The table below lists 8 films with (110) faces with their electron affinity and minimum direct gap. All of these values come from LDA calculations run in CP2K 2026.2. The geometry of each crystal comes from an earlier relaxation with HSE06.

| crystal | crystal structure | film | electron affinity (eV) | minimum direct gap (eV) |
|---|---|---|---|---|
| HC2N3(110) | Cmc2_1 | 11.6 Å | 3.853 | 3.4 |
| MgHgTe2(110) | I-42d | 13.7 Å | 4.292 | 1.2 |
| Bi2SeO6(110) | Ccce | 10.7 Å | 4.287 | 2.6 |
| GaAlSb2(110) | I-42d | 17.4 Å | 4.184 | 0.9 |
| HgZnTe2(110) | I-42d | 13.4 Å | 4.274 | 0.9 |
| GeSn4Te5(110) | I4 | 13.9 Å | 3.906 | 0.9 |
| La2SeNF(110) | C2/m | 15.1 Å | 2.549 | 2.1 |
| SnO2(110) | Pbcn | 3.7 Å | 6.448 | 1.5 |

If you look for a relation between the minimum direct gap and the electron affinity here, you won't find a clear one. Averaged over the 3 crystals that contain tellurium, the minimum direct gap is 1.0 eV. Over the remaining crystals it is 2.1 eV.